Calculated band gap and effective electron mass for 9 crystals of four elements (PBEsol+D3(BJ), GPAW 26.7.0). All crystal structures had first been relaxed with PBEsol. Unlike the other columns, the mean atomic mass follows from the formula alone. Measured band gaps are usually larger than those from PBEsol+D3(BJ).

\begin{tabular}{lrrr}
\hline
crystal & band gap (eV) & electron mass (mₑ) & mean atomic mass (u) \\
\hline
AlGaCdS4 (I-4) & 2.4 & 0.24 & 48.19 \\
BaCaPI (Pmm2) & 0.5 & 0.35 & 83.82 \\
GeSnSe2S2 (C2) & 1.5 & 0.25 & 68.90 \\
Mg10TeSe8S (Cm) & 1.7 & 0.18 & 51.72 \\
CaMg2BiAs (P3m1) & 0.5 & 0.07 & 74.52 \\
Al3InSbAs3 (Cm) & 0.9 & 0.10 & 67.79 \\
AlInAsP (Pmm2) & 1.0 & 0.10 & 61.92 \\
AlGaInN3 (Imm2) & 1.2 & 0.15 & 42.26 \\
Ga2InAsP2 (Imm2) & 0.7 & 0.06 & 65.19 \\
\hline
\end{tabular}

On the whole, crystals with a larger band gap have a lower mean atomic mass, though not without exception. Compare GeSnSe2S2 with AlInAsP: GeSnSe2S2 has the larger band gap (1.5 eV against 1.0 eV) but the higher mean atomic mass (68.90 u against 61.92 u).